I ran PET-OMAD-S calculations in UPET 0.3.1 for 7 crystals of space group Fmmm. The table gives their Grüneisen parameter and volume per atom.

```
crystal,Grüneisen parameter at 300 K,volume per atom (Å³)
CaPd2P2,2.24,16.3
LaCu2Si2,1.57,16.5
BaAl4,1.43,22.9
TaW2,1.58,16.3
TaMo2,1.52,16.0
CaCu2Si2,1.62,15.7
SrGa4,1.99,20.5
```

There is no clear link between Grüneisen parameter and volume per atom among these crystals. The volume per atom ranges from 15.7 Å³ for CaCu2Si2 to 22.9 Å³ for BaAl4.